### Density and mean nearest-neighbour distance of crystals that contain vanadium

The table lists the density and mean nearest-neighbour distance of 9 crystals that contain vanadium, calculated with PBE in CP2K.

| crystal | structure | density (g/cm³) | mean nearest-neighbour distance (Å) |
|---|---|---|---|
| V6PN2 | P312 | 5.634 | 2.038 |
| Ca2VGeO6 | P4/mmm | 4.486 | 2.051 |
| Ca2VInO6 | P2_1/c | 4.553 | 2.020 |
| V3Sn | P6_3/mmc | 7.096 | 2.605 |
| Nb2VN3 | C2/m | 7.594 | 2.126 |
| Ca2VBiO6 | I4/m | 5.348 | 2.052 |
| VIr | P4/mmm | 14.561 | 2.674 |
| V2O5 | I4/mmm | 2.764 | 1.791 |
| Ti2TaVSi4Ge4 | C222 | 6.775 | 2.572 |

As a rule, where the mean nearest-neighbour distance is larger, the density is higher too. One exception is Ca2VGeO6. Its mean nearest-neighbour distance is larger than that of V6PN2, 2.051 Å against 2.038 Å, but its density is lower, 4.486 g/cm³ against 5.634 g/cm³. At 2.674 Å, the mean nearest-neighbour distance of VIr is the largest in the table. At 1.791 Å, that of V2O5 is the smallest.